# Table: minimum optical phonon frequency, bulk modulus, density and Young's modulus for crystals of space group Imm2

This page gives calculated minimum optical phonon frequency, bulk modulus, density and Young's modulus for 8 crystals of space group Imm2. The calculations were done in UPET at the PET-OMat-S level.

| crystal | min. optical phonon at Γ (cm⁻¹) | bulk modulus (GPa) | density (g/cm³) | Young's modulus (GPa) |
|---|---|---|---|---|
| MgCd2Te2S | 34.5 | 39.73 | 4.684 | 39.4 |
| AlGaInAs3 | 56.7 | 57.47 | 4.727 | 82.5 |
| FeCoPd | 163.7 | 103.53 | 10.228 | 238.7 |
| HfVAsP | 136.6 | 134.93 | 8.327 | 172.2 |
| AlNiCu | 176.6 | 148.27 | 6.844 | 119.3 |
| HfVN2 | 228.2 | 265.98 | 10.336 | 438.6 |
| NbW3C4 | 165.0 | 350.18 | 13.264 | 574.2 |
| VMoN2 | 287.6 | 357.30 | 7.721 | 523.2 |

Of all crystals in the table, NbW3C4 has the highest density (13.264 g/cm³) and MgCd2Te2S the lowest density (4.684 g/cm³). On the whole, the density and the Young's modulus go up together: a higher density tends to come with a higher Young's modulus. The trend breaks for FeCoPd and VMoN2. FeCoPd has a density of 10.228 g/cm³ and VMoN2 one of 7.721 g/cm³, yet the Young's modulus is 238.7 GPa for FeCoPd and 523.2 GPa for VMoN2, so lower for FeCoPd.